We take 8 crystals that contain oxygen and compare their formation energy, shear modulus and transverse speed of sound, calculated with SevenNet-0 using SevenNet.

\begin{tabular}{lrrrr}
\hline
crystal & structure & formation energy (eV/atom) & shear modulus (GPa) & transverse speed of sound (km/s) \\
\hline
ScZn2Al3O8 & R-3m & -2.7001 & 81.45 & 4.3 \\
HfTi2NbO8 & Cmm2 & -3.0285 & 80.42 & 3.7 \\
Li3AsO4 & I4/mmm & -1.7217 & 73.94 & 4.4 \\
GdY3Ti4O12 & Pm & -3.2484 & 57.64 & 3.2 \\
LiScO2 & Pnma & -2.9753 & 40.31 & 3.7 \\
SrLa2SnO6 & P2\_1/c & -2.7353 & 40.15 & 2.6 \\
GaBi3O6 & R3 & -1.3374 & 17.92 & 1.4 \\
Na3LiH8Cl4O4 & C2/m & -1.3985 & 10.45 & 2.4 \\
\hline
\end{tabular}

As the shear modulus goes up, the transverse speed of sound mostly goes up with it. Compare ScZn2Al3O8 and Li3AsO4. The shear modulus of ScZn2Al3O8 is higher (81.45 GPa against 73.94 GPa), but its transverse speed of sound is lower (4.3 km/s against 4.4 km/s). The shear modulus spans from Na3LiH8Cl4O4, at 10.45 GPa, to ScZn2Al3O8, at 81.45 GPa.